Density of states near the Fermi level and work function for films that contain rhodium

We calculated the density of states near the Fermi level and work function of 6 films that contain rhodium with revPBE, using SIESTA. The values are collected below. The geometries used here were relaxed with PBEsol in a separate step.

```
crystal        crystal structure    film  DOS within 0.2 eV of the Fermi level (states/eV per atom)  work function (eV)
RhTe2(100)                  Pnnm  10.8 Å                                                      0.807               4.370
RhPbBi(010)                 Ima2  13.4 Å                                                      0.562               3.575
Al4CuRh(100)                I422   9.0 Å                                                      0.383               4.072
Rh2Sn(010)                  Pnma   6.3 Å                                                      1.028               4.258
TiAlCoRh(110)               P4mm   4.2 Å                                                      0.724               4.151
Rh3Si2(0001)               P-3m1  10.1 Å                                                      0.536               4.242
```

Of all entries, Rh2Sn(010) reaches the highest density of states near the Fermi level with 1.028 states/eV per atom, while Al4CuRh(100) stays at 0.383 states/eV per atom, the lowest value listed. There is a general tendency for the work function to be larger in crystals where the density of states near the Fermi level is higher. Compare RhPbBi(010) and Al4CuRh(100): the density of states near the Fermi level of RhPbBi(010) is higher (0.562 states/eV per atom against 0.383 states/eV per atom), while its work function of 3.575 eV is smaller than the 4.072 eV of Al4CuRh(100).